Calculated values of the maximum zone-centre phonon frequency without LO shift, density and minimum optical phonon frequency follow for 8 crystals that contain calcium. The method is LDA, and the program is VASP 6.6.1.

```
crystal    structure  max. phonon at Γ, no LO shift (cm⁻¹)  density (g/cm³)  min. optical phonon at Γ (cm⁻¹)
BaCa2Sb2       P-3m1                                188.42            4.188                               73
Ca3SbN         Pm-3m                                328.74            3.964                              116
BaCa2Bi2       P-3m1                                176.57            5.540                               56
BaCaHf2O6     P4/mmm                                843.11            7.724                             -143
CaMgFeH6       F-43m                               1837.62            2.958                              189
Ca2ScTaO6     P4/mmm                                851.24            5.342                             -144
Ca2AsI          R-3m                                237.21            4.108                               70
BaCaTi2O6      Fm-3m                                828.44            5.211                             -145
```

Crystals with a higher minimum optical phonon frequency mostly have a lower density. Compare BaCa2Bi2 with BaCaTi2O6: the minimum optical phonon frequency is 56 cm⁻¹ and -145 cm⁻¹, so BaCa2Bi2 has the higher minimum optical phonon frequency. The density of BaCa2Bi2 (5.540 g/cm³) is nevertheless higher than that of BaCaTi2O6 (5.211 g/cm³). Of the crystals in the table, 3 contain oxygen. Their mean density is 6.092 g/cm³, against 4.152 g/cm³ for the remaining ones. Compare BaCaHf2O6 and Ca2ScTaO6: minimum optical phonon frequency -143 cm⁻¹ and -144 cm⁻¹, density 7.724 g/cm³ and 5.342 g/cm³. The first pair is close, the second is not. The highest density belongs to BaCaHf2O6 (7.724 g/cm³), the lowest density to CaMgFeH6 (2.958 g/cm³).

Negative values in the phonon table are to be read as imaginary frequencies. They indicate that this form of the structure is not stable. These results do not establish that each crystal can be made. Some of the structures exist only on paper.